The following table contains calculated values of the effective hole mass, lattice parameter b and lattice parameter c for 6 crystals of space group I222 that contain sulfur. The calculations were performed in VASP with r2SCAN.

| crystal | hole mass (mₑ) | b (Å) | c (Å) |
|---|---|---|---|
| GaInS2 | 0.53 | 7.6766 | 7.737 |
| GaTlS2 | 0.62 | 7.5944 | 7.800 |
| SrAu2SiS4 | 0.53 | 7.4888 | 8.140 |
| BaAg2SnS4 | 0.46 | 7.2385 | 8.191 |
| Au2SiPbS4 | 0.60 | 7.2376 | 8.599 |
| CaAu2SiS4 | 0.53 | 6.9094 | 8.750 |

The order of the crystals by lattice parameter b is the reverse of their order by lattice parameter c in every position. The lattice parameter c ranges from 7.737 Å for GaInS2 to 8.750 Å for CaAu2SiS4.